Crystals with the zinc-blende structure, with calculated lattice parameter a and density

This table holds calculated lattice parameter a and density for 10 crystals with the zinc-blende structure. The method was LDA, and the program ABINIT 10.8.3.

```
crystal  a (Å)  density (g/cm³)
HgS      5.811            7.875
ZnSe     5.567            5.556
GaAs     5.601            5.469
BAs      4.732            5.372
MnSe     5.650            4.930
InP      5.823            4.905
SnTe     7.002            4.766
TiO      4.540            4.536
BeS      4.796            2.473
MgS      5.597            2.136
```

In this table the density and the lattice parameter a show no clear relation. The density ranges from 2.136 g/cm³ for MgS to 7.875 g/cm³ for HgS.